For 12 films with (001) faces that contain cobalt, the density of states near the Fermi level and net spin moment per atom were calculated with PBEsol in GPAW. The values are collected in the following table.

| crystal | crystal structure | film | DOS within 0.2 eV of the Fermi level (states/eV per atom) | net moment per atom (μB) |
|---|---|---|---|---|
| Fe2Co3(001) | C2/m | 7.9 Å | 1.09 | 2.0 |
| Fe3CoNi(001) | – | 13 Å, Co at the surface | 1.10 | 2.0 |
| MnFeCoO3(001) | – | 13 Å, Mn at the surface | 0.52 | 1.9 |
| FeCo3(001) | P2/m | 8.1 Å | 1.09 | 1.9 |
| Mn2Co4Pd3(001) | – | 12 Å, Mn at the surface | 0.90 | 1.8 |
| CoNi(001) | Fd-3m | 5.2 Å | 1.46 | 1.2 |
| Co3Cu2(001) | C2/m | 7.9 Å | 1.04 | 1.0 |
| CoAg(001) | – | 8 Å, Co at the surface | 1.62 | 1.0 |
| Co4Pt2Rh3(001) | – | 12 Å, Pt at the surface | 1.45 | 0.9 |
| CoCu(001) | Pmmn | 10.0 Å | 0.95 | 0.8 |
| Al4FeCo(001) | – | 13 Å, Fe at the surface | 0.75 | 0.3 |
| TiCoCu(001) | – | 9 Å, Co at the surface | 0.98 | 0.2 |

No clear trend connects the density of states near the Fermi level with the net spin moment per atom among these crystals. Splitting the table by whether the crystals contain iron gives a mean density of states near the Fermi level of 0.91 states/eV per atom for those 5 and 1.20 states/eV per atom for the rest.